Point defects in crystals that contain sulfur: maximum atomic spin moment and gap between filled and empty levels

For 9 point defects in crystals that contain sulfur, the table gives the maximum atomic spin moment and gap between filled and empty levels as calculated with LDA in VASP. Before these calculations, the structures had been relaxed with another method, r2SCAN.

| crystal | crystal structure | defect | max. spin moment of an atom (μB) | gap between filled and empty levels (eV) |
|---|---|---|---|---|
| CrCuS2 | R3m | Mn-doped, cell of 28 atoms | 3.614 | 0.000 |
| CuInS2 | I-42d | Ru-doped, cell of 40 atoms | 1.774 | 0.000 |
| NaCrS2 | R-3m | S vacancy, cell of 27 atoms | 2.911 | 0.084 |
| W2Mo2Se3S5 | – | 11.1% I, sheet | 0.501 | 0.172 |
| MgZnCd2S4 | P3m1 | Mn-doped, cell of 32 atoms | 4.186 | 1.084 |
| In2S3 | R-3c | Ag-doped, cell of 40 atoms | 0.326 | 0.000 |
| CaSO4 | Cmcm | In-doped, cell of 48 atoms | 0.482 | 0.245 |
| SnPS3 | Pc | S-on-P antisite (site 2 of 2), cell of 40 atoms | 0.253 | 0.097 |
| Mg2SeS | R3m | H interstitial, cell of 33 atoms | 0.245 | 0.357 |

In this table, no clear link between the gap between filled and empty levels and the maximum atomic spin moment can be seen. Mn-doped MgZnCd2S4 has the largest maximum atomic spin moment in the table, 4.186 μB, and the H interstitial in Mg2SeS the smallest, 0.245 μB.